For 10 point defects in crystals that contain iron, maximum atomic spin moment and density of states near the Fermi level were calculated with PBE using Quantum ESPRESSO 7.5. The results are given below.

```
crystal,crystal structure,defect,max. spin moment of an atom (μB),DOS within 0.4 eV of the Fermi level (states/eV per atom)
Fe,I4/mmm,"O interstitial, cell of 33 atoms",1.6,1.3
Zr2FeCo3,R-3m,25% Na,2.3,1.1
Fe3Co5,Pmm2,16.7% Ru,2.8,1.0
Fe2As,P4/nmm,25% Ge,2.5,0.9
FeCoPd,I4mm,"Fe-on-Pd antisite, cell of 27 atoms",2.9,0.9
FeCo2Ni,P4/mmm,25% Zn,2.7,0.9
CrFeTe2,P3m1,16.7% In,3.3,0.7
Fe3Sn,P6_3/mmc,25% Zn,2.4,0.7
CsFeSe2,Immm,"Se vacancy (2-fold site), cell of 31 atoms",3.0,0.6
CdFeO2,R-3m,"O vacancy, cell of 27 atoms",3.5,0.5
```

The O vacancy in CdFeO2 has the largest maximum atomic spin moment, at 3.5 μB. The O interstitial in Fe has the smallest, at 1.6 μB. A larger maximum atomic spin moment mostly goes with a lower density of states near the Fermi level in this table. Compared with Fe3Sn with 25% Zn, Fe3Co5 with 16.7% Ru has a larger maximum atomic spin moment (2.8 μB against 2.4 μB) but a higher density of states near the Fermi level (1.0 states/eV per atom against 0.7 states/eV per atom), contrary to the tendency.